## Crystals of three elements compared by mean nearest-neighbour distance and density

Take 12 crystals of three elements. Their mean nearest-neighbour distance and density, as listed below, were obtained from PET-OMAD-S calculations in UPET 0.3.1. The mean atomic mass is not a calculated result. It follows directly from the formula.

```
crystal	structure	mean nearest-neighbour distance (Å)	density (g/cm³)	mean atomic mass (u)
HfTi3N4	Pm-3m	2.15	7.9	47.3
SiGe2P4	P2_1/m	2.29	3.2	42.5
CaCN2	I-42d	1.50	1.8	20.0
Y2WO6	Ccce	1.98	6.7	50.8
Ti4GeC3	P-43m	2.10	4.2	37.5
Cd5Te3Se2	I-4m2	2.72	5.8	110.3
Al2SbP	P4/mmm	2.69	4.4	51.7
Na2MgSn	P6_3/mmc	3.09	2.9	47.2
Pb2TeSe	P-4m2	2.97	6.1	155.2
La3In4Ge	I4/mcm	3.02	7.2	118.6
TaNb3P4	Pm	2.44	7.3	72.9
WPO5	Pnma	1.63	4.9	42.1
```

In the table, Na2MgSn has the largest mean nearest-neighbour distance. That value is 3.09 Å. At the other end sits CaCN2, with 1.50 Å. Now compare the mean nearest-neighbour distance with the mean atomic mass. Crystals whose mean nearest-neighbour distance is larger mostly have a higher mean atomic mass too. This is a tendency, not a strict rule. Na2MgSn and TaNb3P4 break the pattern. The mean nearest-neighbour distance of Na2MgSn is larger: 3.09 Å against 2.44 Å. But its mean atomic mass is lower: 47.2 u against 72.9 u. The same thing happens with SiGe2P4 and Y2WO6. SiGe2P4 has a mean nearest-neighbour distance of 2.29 Å, and Y2WO6 has 1.98 Å. That gives SiGe2P4 the larger mean nearest-neighbour distance. But in mean atomic mass it is 42.5 u against 50.8 u, so SiGe2P4's mean atomic mass is lower.